Band gap and formation energy across crystals that contain silver

Here are calculated band gap and formation energy for 18 crystals that contain silver. The calculations were done with r2SCAN+D3(BJ) in the unnamed code. Keep in mind that some of these crystals exist only on paper. Whether all of them can be made is not something these calculations show.

| crystal | structure | band gap (eV) | formation energy (eV/atom) |
|---|---|---|---|
| AgSe | zinc blende | 0.000 | 0.12 |
| BaAgBi | P6_3/mmc | 0.000 | -0.78 |
| GaAgO2 | P4/mmm | 0.000 | -0.85 |
| Ca3Ag3SbP2 | P-62m | 0.000 | -0.85 |
| InAgO2 | P4/mmm | 0.000 | -0.69 |
| LaAg2 | P6/mmm | 0.000 | -0.27 |
| Zr4AgAu | P4/mmm | 0.000 | -0.28 |
| LiAg | CsCl type | 0.000 | -0.18 |
| AlAgSeS | R3m | 0.224 | -0.67 |
| Ga2CuAgSe4 | I-4 | 0.640 | -0.53 |
| GaAgO2 | R-3m | 1.126 | -1.44 |
| Ag5PS4I2 | Amm2 | 1.443 | -0.33 |
| AgHgAsS3 | Cc | 1.452 | -0.26 |
| CuAg2PS4 | I-4 | 1.578 | -0.35 |
| Ag4BrCl3 | P-43m | 1.588 | -0.56 |
| GaAg2BSe3S | P1 | 1.664 | -0.38 |
| AlAgO2 | P3m1 | 1.757 | -2.15 |
| AgHgAsO3 | Cc | 1.913 | -0.70 |

The 5 crystals that contain sulfur have a mean band gap of 1.272 eV. The others average 0.540 eV. Formation energy does not follow band gap in any obvious way in these data.